### Lattice parameters a of crystals with the antifluorite structure

The values of lattice parameters a shown here for 8 crystals with the antifluorite structure were obtained from calculations with PBE, run in VASP. The mean atomic mass in the table comes from the formula of each crystal rather than from the calculations.

```json
[
  {"crystal": "Ti2Si", "mean atomic mass (u)": 41.3, "a (Å)": 5.96},
  {"crystal": "Ga2Cl", "mean atomic mass (u)": 58.3, "a (Å)": 7.08},
  {"crystal": "V2Si", "mean atomic mass (u)": 43.3, "a (Å)": 5.69},
  {"crystal": "Pb2P", "mean atomic mass (u)": 148.5, "a (Å)": 7.12},
  {"crystal": "Mg2I", "mean atomic mass (u)": 58.5, "a (Å)": 7.64},
  {"crystal": "Cd2C", "mean atomic mass (u)": 78.9, "a (Å)": 5.89},
  {"crystal": "Co2Ir", "mean atomic mass (u)": 103.4, "a (Å)": 5.63},
  {"crystal": "Ca2Sc", "mean atomic mass (u)": 41.7, "a (Å)": 8.05}
]
```

The lattice parameter a ranges from 5.63 Å for Co2Ir to 8.05 Å for Ca2Sc. In this table, lattice parameter a and mean atomic mass show no clear relation to each other. Ga2Cl and Pb2P have nearly the same lattice parameter a (7.08 Å and 7.12 Å), yet their mean atomic masses differ clearly: 58.3 u and 148.5 u.